Each row of the table belongs to one of 7 ruthenium vacancies and gives maximum shift of a host atom and defect formation energy, calculated with PBE in Quantum ESPRESSO 7.5.

| crystal | crystal structure | defect | max. shift of a host atom (Å) | defect formation energy (eV) |
|---|---|---|---|---|
| AlCuRu | half-Heusler | Ru vacancy, cell of 23 atoms | 0.8 | -0.77 |
| Ru4Ge3C | R3 | Ru vacancy (site 2 of 2), cell of 31 atoms | 0.4 | 1.37 |
| NiRuSi2 | Pmn2_1 | Ru vacancy, cell of 31 atoms | 0.2 | 2.73 |
| NbAlRu2 | Heusler | Ru vacancy, cell of 31 atoms | 0.1 | 2.52 |
| ScRuP | P-62m | Ru vacancy, cell of 26 atoms | 0.1 | 1.25 |
| Al2RhRu | Pm | Ru vacancy (site 1 of 3), cell of 23 atoms | 0.0 | 1.32 |
| RhRu | R-3m | Ru vacancy, cell of 31 atoms | 0.0 | 1.96 |

Here, knowing the maximum shift of a host atom of a crystal says little about its defect formation energy.

All defects here are neutral. Their energies refer to atoms exchanged with the pure elements.